Minimum optical phonon frequency, elastic constant C33 and elastic constant C13 of selected crystals of space group R3m

All values below are calculated results, not measurements: minimum optical phonon frequency, elastic constant C33 and elastic constant C13 of 11 crystals of space group R3m, obtained with PBE+D3 using CP2K.

| crystal | min. optical phonon at Γ (cm⁻¹) | C33 (GPa) | C13 (GPa) |
|---|---|---|---|
| BiSbTe2Se | 43.8 | 21.90 | 14.84 |
| BiSb3S6 | 19.7 | 31.21 | 17.30 |
| InAlSb2 | 38.5 | 89.05 | 24.38 |
| Sb2Te2S | 50.5 | 45.98 | 24.81 |
| GaBSbAs | 79.9 | 187.81 | 27.93 |
| Al2SbAs | 60.7 | 121.29 | 29.76 |
| AlBSbAs | 78.9 | 189.37 | 31.51 |
| Cd5Hg2TeS6 | 15.0 | 83.51 | 38.15 |
| GaBP2 | 142.4 | 282.37 | 42.88 |
| AuSbSeS | 34.3 | 160.52 | 53.37 |
| Al2PN | 154.7 | 284.16 | 56.64 |

The highest minimum optical phonon frequency in the table belongs to Al2PN (154.7 cm⁻¹), the lowest to Cd5Hg2TeS6 (15.0 cm⁻¹). In most cases, the crystal with the higher elastic constant C33 also has the higher minimum optical phonon frequency.

The tendency breaks for Cd5Hg2TeS6 and BiSbTe2Se. Although the elastic constant C33 of Cd5Hg2TeS6 (83.51 GPa) is higher than that of BiSbTe2Se (21.90 GPa), the minimum optical phonon frequency of Cd5Hg2TeS6 (15.0 cm⁻¹) is lower than that of BiSbTe2Se (43.8 cm⁻¹). AuSbSeS and Sb2Te2S are another exception: AuSbSeS has the higher elastic constant C33 (160.52 GPa against 45.98 GPa), yet its minimum optical phonon frequency is lower (34.3 cm⁻¹ against 50.5 cm⁻¹). Splitting the table, the 4 crystals that contain sulfur average 29.9 cm⁻¹ in minimum optical phonon frequency, against 85.6 cm⁻¹ for all others.